# Calculated surface energy and mean nearest-neighbour distance of films that contain germanium

For 9 films that contain germanium, the surface energy and mean nearest-neighbour distance were obtained from PET-OMat-S calculations in UPET 0.3.1 and are collected in the following table.

| crystal | crystal structure | film | surface energy (J/m²) | mean nearest-neighbour distance (Å) |
|---|---|---|---|---|
| TiSiGe(110) | C2/c | 7.6 Å | 1.762 | 2.56 |
| Ti2Si3Ge(001) | P2/c | 6.4 Å | 1.605 | 2.55 |
| RhGe(001) | Pnma | 6.5 Å | 1.360 | 2.46 |
| LaPd2Ge2(100) | I4/mmm | 6.5 Å | 1.020 | 2.62 |
| GeSnN2(010) | Ima2 | 11.7 Å | 0.959 | 1.94 |
| CoNiSiGe(110) | Pmm2 | 4.4 Å | 0.945 | 2.36 |
| Si2GeC(010) | Cm | 3.4 Å | 0.788 | 1.94 |
| SrGe2(11-20) | CdI2 type | 12.5 Å | 0.638 | 2.78 |
| BaAlGeF(101) | P4/nmm | 7.7 Å | 0.576 | 2.56 |

When the surface energy is compared with the mean nearest-neighbour distance, no clear pattern emerges. For Ti2Si3Ge(001) and BaAlGeF(101), the mean nearest-neighbour distance is practically identical, at 2.55 Å and 2.56 Å, whereas the surface energy differs markedly, at 1.605 J/m² and 0.576 J/m².